Formation energy, minimum direct gap and volume per atom of crystals of space group Amm2

We collect here the formation energy, minimum direct gap and volume per atom of 16 crystals of space group Amm2. r2SCAN calculations in the unnamed plane-wave code provide every value.

```
crystal      formation energy (eV/atom)  minimum direct gap (eV)  volume per atom (Å³)
CaTi2PbSeO5                      -2.634                      1.5                 15.53
NaTaO3                           -2.873                      3.7                 12.30
CaTi2PbTeO5                      -2.518                      0.3                 17.20
MgZnCd2O4                        -1.679                      0.8                 13.88
MgZnH3F                          -0.834                      2.7                  9.85
CaTi2PbSO5                       -2.693                      2.2                 14.77
KLaHf2O6                         -3.544                      4.3                 13.88
Al4AsP3                          -0.714                      1.8                 21.11
TaSn2BiO6                        -1.788                      2.8                 16.42
Ga3InAsP3                        -0.457                      1.3                 22.20
Al2Ga2SbAs3                      -0.436                      0.5                 24.37
Ca2NbBiO6                        -2.571                      3.6                 21.01
ScPb2SbO6                        -1.991                      1.7                 13.55
Al2Ga2SbP3                       -0.468                      0.6                 22.44
Ga3InAs4                         -0.417                      0.4                 24.16
MgSiSnO5                         -2.359                      3.3                 11.11
```

The formation energy and the minimum direct gap mostly move in opposite directions in this table. One exception involves Al4AsP3 and CaTi2PbTeO5. Although Al4AsP3 has the higher formation energy, with -0.714 eV/atom against -2.518 eV/atom, its minimum direct gap of 1.8 eV is larger than that of CaTi2PbTeO5, 0.3 eV. Of the crystals in the table, 4 contain gallium. Their mean minimum direct gap is 0.7 eV, against 2.4 eV for the remainder. Down one group of the periodic table, with only one element changing, the minimum direct gap falls at each step: CaTi2PbSO5 2.2 eV, CaTi2PbSeO5 1.5 eV, CaTi2PbTeO5 0.3 eV. At the top of the range in minimum direct gap stands KLaHf2O6 with 4.3 eV. At the bottom stands CaTi2PbTeO5 with 0.3 eV.